The unnamed code was used with r2SCAN+rVV10 to calculate formation energy and volume per atom. The calculations cover 9 crystals that contain palladium. The table below gives the results. The column for mean atomic mass does not come from the calculations. It is derived from the formula of each crystal.

| crystal | structure | mean atomic mass (u) | formation energy (eV/atom) | volume per atom (Å³) |
|---|---|---|---|---|
| NiPdB | P4/mbm | 58.64 | −0.14 | 10.134 |
| Pd5PtC2 | C2 | 93.90 | 0.16 | 13.055 |
| Ni5Cu4Pd3Sn4 | Pmmm | 83.86 | −0.15 | 13.747 |
| Al4CoPd4 | Cm | 65.84 | −0.64 | 13.785 |
| CoNiPdRuSi8 | R3m | 45.82 | −0.33 | 13.888 |
| CoPd8 | I4/mmm | 101.14 | −0.03 | 14.433 |
| CuPd2Sn | Pmmm | 98.77 | −0.35 | 15.191 |
| Pd2Pt2SiGe | Cm | 117.29 | −0.56 | 15.789 |
| ScPdSi | P-62m | 59.82 | −1.03 | 16.216 |

- The volume per atom is largest for ScPdSi (16.216 Å³) and smallest for NiPdB (10.134 Å³).
- The volume per atom and the formation energy mostly move in opposite directions. Where the volume per atom is larger, the formation energy is usually lower.
- CoPd8 and Ni5Cu4Pd3Sn4 are an example of an exception. Although the volume per atom of CoPd8 is larger, at 14.433 Å³ against 13.747 Å³, its formation energy is higher, at −0.03 eV/atom against −0.15 eV/atom.
- Another exception is CuPd2Sn compared with Al4CoPd4. CuPd2Sn has the larger volume per atom, at 15.191 Å³ against 13.785 Å³. Its formation energy is nonetheless higher, at −0.35 eV/atom against −0.64 eV/atom.
- Ni5Cu4Pd3Sn4 and Al4CoPd4 stand close together in volume per atom, at 13.747 Å³ and 13.785 Å³. In formation energy they are clearly apart, at −0.15 eV/atom and −0.64 eV/atom.

Not all of these crystals are known to be makeable. Some exist only on paper, and calculations of this kind do not settle the question.